Point defects in crystals that contain selenium: calculated defect formation energy and maximum gap near the Fermi level

Calculated values of the defect formation energy and maximum gap near the Fermi level are presented for 9 point defects in crystals that contain selenium. The calculations were carried out with GPAW at the LDA level.

```
crystal	crystal structure	defect	defect formation energy (eV)	max. gap near the Fermi level (eV)
Ge2SeS	R3m	Ge-on-Se antisite, cell of 28 atoms	1.74	0.245
Hg2SeS	P-4m2	Se vacancy, cell of 31 atoms	2.12	0.470
GaCu2BSe4	I-4	Ga-on-B antisite, cell of 32 atoms	-0.90	0.960
CdHgSeS	R3m	Se vacancy, cell of 27 atoms	1.57	1.014
LiAlSe2	R-3m	Se vacancy, cell of 27 atoms	3.44	1.103
Pt3Se5S	–	Pt-on-Se antisite (site 3 of 5), sheet, cell of 27 atoms	2.29	1.267
Mg4Se3S	R3m	Se vacancy (site 2 of 3), cell of 31 atoms	3.97	1.420
K2Se	antifluorite	Cu interstitial, cell of 25 atoms	2.62	1.751
Cs4WSeO6	P3	Cs vacancy (site 1 of 4), cell of 35 atoms	3.45	2.352
```

- Across the table, the defect formation energy spans from −0.90 eV in the Ga-on-B antisite in GaCu2BSe4 up to 3.97 eV in the Se vacancy in Mg4Se3S.
- A higher defect formation energy is, for the most part, accompanied by a larger maximum gap near the Fermi level.
- Comparing the Ge-on-Se antisite in Ge2SeS with the Ga-on-B antisite in GaCu2BSe4 illustrates a departure from the trend. With a defect formation energy of 1.74 eV against −0.90 eV, the Ge-on-Se antisite in Ge2SeS might be expected to follow the pattern, yet its maximum gap near the Fermi level of 0.245 eV is smaller than the 0.960 eV found for the Ga-on-B antisite in GaCu2BSe4.

Defect energies are given for neutral defects, taking the pure elements as the reservoirs for exchanged atoms.